### Table of density of states near the Fermi level, work function and surface energy for films with (111) faces

Here you find calculated density of states near the Fermi level, work function and surface energy for 7 films with (111) faces. The method is PBEsol, and the program is Quantum ESPRESSO 7.5.

| crystal | crystal structure | film | DOS within 0.2 eV of the Fermi level (states/eV per atom) | work function (eV) | surface energy (J/m²) |
|---|---|---|---|---|---|
| Ni(111) | fcc | 10.0 Å | 1.710 | 5.23 | 2.3 |
| VPt3(111) | Cu3Au type | 8.9 Å | 1.167 | 5.36 | 2.0 |
| CdPt3(111) | Cu3Au type | 4.6 Å | 1.144 | 5.15 | 1.6 |
| NiW3(111) | Cu3Au type | 8.9 Å | 1.111 | 5.11 | 3.1 |
| Ge(111) | Pm-3m | 6.2 Å | 0.757 | 4.72 | 1.0 |
| LaIn3(111) | Cu3Au type | 10.8 Å | 0.549 | 3.58 | 0.8 |
| NiSi2(111) | fluorite | 18.7 Å | 0.311 | 4.57 | 1.2 |

Of all crystals in the table, VPt3(111) has the largest work function (5.36 eV). LaIn3(111) has the smallest work function (3.58 eV). As a rule, a larger work function comes with a higher density of states near the Fermi level. There may be exceptions. Take VPt3(111) and Ni(111). The work function of VPt3(111) is larger (5.36 eV vs. 5.23 eV), but its density of states near the Fermi level is lower (1.167 states/eV per atom vs. 1.710 states/eV per atom). This goes against the trend.